The table covers 9 films with (100) faces. For each one it lists the net spin moment per atom and surface energy, as calculated in VASP with PBEsol.

| crystal | crystal structure | film | net moment per atom (μB) | surface energy (J/m²) |
|---|---|---|---|---|
| CrFe4(100) | C2/m | 17.2 Å | 1.667 | 3.002 |
| FeNi(100) | C2/m | 12.2 Å | 1.629 | 2.306 |
| Mn2Au5(100) | C2/m | 13.5 Å | 1.220 | 1.479 |
| CoPd(100) | Pmmn | 9.2 Å | 1.103 | 2.109 |
| MnZnCl2F2(100) | Cmmm | 13.6 Å | 0.833 | 0.211 |
| CoCu2(100) | I4/mmm | 3.7 Å | 0.587 | 2.117 |
| NiPd(100) | C2/m | 12.8 Å | 0.548 | 1.860 |
| LaFeSi(100) | P4/nmm | 6.1 Å | 0.325 | 1.472 |
| VWO4(100) | Cmmm | 6.6 Å | 0.198 | 0.934 |

The largest net spin moment per atom in the table belongs to CrFe4(100), at 1.667 μB, and the smallest to VWO4(100), at 0.198 μB. In most cases, going to a crystal with a larger net spin moment per atom also brings a higher surface energy. A counterexample is Mn2Au5(100), which has a larger net spin moment per atom than CoCu2(100) (1.220 μB against 0.587 μB) and still a surface energy that is lower (1.479 J/m² against 2.117 J/m²).